Computed maximum atomic spin moment and maximum gap near the Fermi level for point defects in crystals that contain oxygen

Below are maximum atomic spin moment and maximum gap near the Fermi level of 7 point defects in crystals that contain oxygen, calculated with HLE16 using VASP. All structures had been relaxed with r2SCAN before these runs.

```
crystal   crystal structure                      defect  max. spin moment of an atom (μB)  max. gap near the Fermi level (eV)
MgTi2O5                Cmcm  In-doped, cell of 48 atoms                              0.14                                2.57
Ba3SiO5              I4/mcm   B-doped, cell of 72 atoms                              0.14                                4.89
SrMoO4               I4_1/a   K-doped, cell of 48 atoms                              0.07                                3.54
MgVO3                  Cmcm  Bi-doped, cell of 40 atoms                              1.38                                0.74
In2Si2O7               C2/m   C-doped, cell of 44 atoms                              0.96                                2.29
Mg2SiO4              spinel  Sb-doped, cell of 56 atoms                              0.30                                1.76
Y3TaO7                 Cmcm  Mo-doped, cell of 44 atoms                              1.01                                1.26
```

B-doped Ba3SiO5 tops the table in maximum gap near the Fermi level with 4.89 eV, while Bi-doped MgVO3 sits at the bottom with 0.74 eV. A larger maximum atomic spin moment usually goes with a smaller maximum gap near the Fermi level. One exception is B-doped Ba3SiO5. Its maximum atomic spin moment is larger than that of K-doped SrMoO4 (0.14 μB vs 0.07 μB), but its maximum gap near the Fermi level is larger (4.89 eV vs 3.54 eV). The 3 crystals that contain magnesium have a mean maximum gap near the Fermi level of 1.69 eV, the others 3.00 eV.